For 9 point defects in crystals that contain tungsten, the table gives the distance to the site's neighbours, substitution energy and change in volume per atom as calculated with PBE+D3(BJ). The calculations were run in the unnamed plane-wave code.

<table>
<tr><th>crystal</th><th>crystal structure</th><th>defect</th><th>mean distance to neighbours (Å)</th><th>substitution energy (eV)</th><th>change in volume (%)</th></tr>
<tr><td>NbW2MoSe8</td><td>P3m1</td><td>Sb-doped, cell of 48 atoms</td><td>2.68</td><td>4.3</td><td>2.04</td></tr>
<tr><td>NbWO4</td><td>P-6m2</td><td>Bi-doped, +1.5% biaxial strain in the (0001) plane, cell of 24 atoms</td><td>2.30</td><td>6.0</td><td>0.19</td></tr>
<tr><td>NbWSe4</td><td>P-6m2</td><td>V-doped, cell of 24 atoms</td><td>2.50</td><td>-0.2</td><td>-0.47</td></tr>
<tr><td>NbWS4</td><td>P-6m2</td><td>P-doped, cell of 24 atoms</td><td>2.43</td><td>1.8</td><td>-0.44</td></tr>
<tr><td>NbWTe2Se2</td><td>P-6m2</td><td>P-doped, cell of 24 atoms</td><td>2.44</td><td>0.9</td><td>-1.53</td></tr>
<tr><td>NbW3Te8</td><td>Pm</td><td>In-doped, cell of 48 atoms</td><td>2.96</td><td>2.8</td><td>1.30</td></tr>
<tr><td>WMoSe4</td><td>C2/m</td><td>V-doped, cell of 24 atoms</td><td>2.48</td><td>0.1</td><td>-0.65</td></tr>
<tr><td>WSeS</td><td>P3m1</td><td>P-doped, cell of 48 atoms</td><td>2.43</td><td>1.6</td><td>-0.43</td></tr>
<tr><td>WMo3Se3S5</td><td>Cm</td><td>Re-doped, cell of 24 atoms</td><td>2.46</td><td>1.7</td><td>-1.11</td></tr>
</table>

As a general tendency, the substitution energy and the change in volume per atom rise together: crystals whose substitution energy is higher usually have a larger change in volume per atom. V-doped NbWSe4 and P-doped NbWTe2Se2 are one counterexample. The substitution energy of P-doped NbWTe2Se2 (0.9 eV) is higher than that of V-doped NbWSe4 (-0.2 eV), but the change in volume per atom of P-doped NbWTe2Se2 (-1.53 %) is smaller than that of V-doped NbWSe4 (-0.47 %). The change in volume per atom ranges from -1.53 % for P-doped NbWTe2Se2 to 2.04 % for Sb-doped NbW2MoSe8.